The table below lists effective hole mass, effective electron mass, minimum direct gap and mean nearest-neighbour distance for 8 crystals of space group R3m that contain nitrogen, calculated with PBE in VASP.

```
crystal	hole mass (mₑ)	electron mass (mₑ)	minimum direct gap (eV)	mean nearest-neighbour distance (Å)
AlInB2N4	0.76	0.374	0.8	1.6902
Al4InN5	0.71	0.276	1.3	1.9171
ZrSi4GeN8	0.71	0.334	1.4	1.8711
Al3GaInN5	0.68	0.217	1.2	1.9292
Al2GaB2N5	0.67	0.415	3.4	1.7134
ScGaIn3N5	0.48	0.086	0.3	2.1019
Lu2ScInN4	0.41	0.381	1.7	2.3254
Ga4InN5	0.34	0.092	0.5	1.9777
```

The table shows a tendency for mean nearest-neighbour distance to be smaller where effective hole mass is larger. An exception: Al4InN5 has an effective hole mass of 0.71 mₑ against 0.67 mₑ for Al2GaB2N5, so the larger value, but a mean nearest-neighbour distance of 1.9171 Å against 1.7134 Å, which is larger. Mean nearest-neighbour distance is largest for Lu2ScInN4 (2.3254 Å) and smallest for AlInB2N4 (1.6902 Å).